**Computed net spin moment per atom and volume per atom for a set of crystals that contain oxygen**

Listed below are the net spin moment per atom and volume per atom of 11 crystals that contain oxygen, as obtained from calculations at the PBEsol level with VASP.

| crystal | structure | net moment per atom (μB) | volume per atom (Å³) |
|---|---|---|---|
| ZrNiO3 | R3c | 0.0 | 11.0 |
| HfTi2VO8 | C222 | 0.1 | 11.8 |
| La2TiBiO6 | R3 | 0.1 | 15.7 |
| SrCaVO4 | I4mm | 0.1 | 12.3 |
| MnFeH2O4 | Pmc2_1 | 0.1 | 8.0 |
| Mg3NiSi2O8 | Pmc2_1 | 0.1 | 10.2 |
| CrPO5 | P4/n | 0.1 | 12.0 |
| FePb2TeO6 | Fm-3m | 0.4 | 13.0 |
| Fe2P2O7 | C2/m | 0.7 | 10.9 |
| RbDyPdO3 | Imm2 | 0.8 | 14.5 |
| VMnO3 | R3c | 1.2 | 10.0 |

For the crystals listed, net spin moment per atom and volume per atom appear to be unrelated, at least in any clear way. La2TiBiO6 shows the largest volume per atom in the set, 15.7 Å³, while the smallest volume per atom, 8.0 Å³, is found for MnFeH2O4.

It should be kept in mind that such calculations do not show whether every one of these crystals can be synthesised. Some are known only on paper.